The following table gives the maximum gap near the Fermi level and change in volume per atom of 10 point defects in crystals that contain sulfur. Every value in it was calculated with r2SCAN+D3(BJ) in VASP 6.6.1.

| crystal | crystal structure | defect | max. gap near the Fermi level (eV) | change in volume (%) |
|---|---|---|---|---|
| MoS2 | R3m | 12.5% As | 0.54 | -1.300 |
| Sb4Se3S3 | Pm | 8.33% As | 0.93 | -0.499 |
| Sn4Se5S3 | Cm | In-doped, cell of 24 atoms | 0.99 | -0.247 |
| Mo2SeS3 | Imm2 | W-doped, cell of 24 atoms | 0.82 | 0.094 |
| WMoS4 | P-6m2 | 6.25% Cl | 0.61 | 0.449 |
| WMoSe2S2 | P3m1 | Ta-doped, cell of 24 atoms | 0.44 | 0.529 |
| TiS3 | P2_1/m | Sc-doped, cell of 32 atoms | 0.57 | 1.578 |
| MoSeS | P6_3mc | Sb-doped, cell of 24 atoms | 0.59 | 1.640 |
| ZrS2 | CdI2 type | Te-doped, cell of 27 atoms | 0.92 | 2.992 |
| ZnS | R3m | 20% Ga | 1.48 | 3.546 |

The change in volume per atom ranges from -1.300 % for MoS2 with 12.5% As up to 3.546 % for ZnS with 20% Ga. In this set, the change in volume per atom and the maximum gap near the Fermi level appear to vary independently of each other.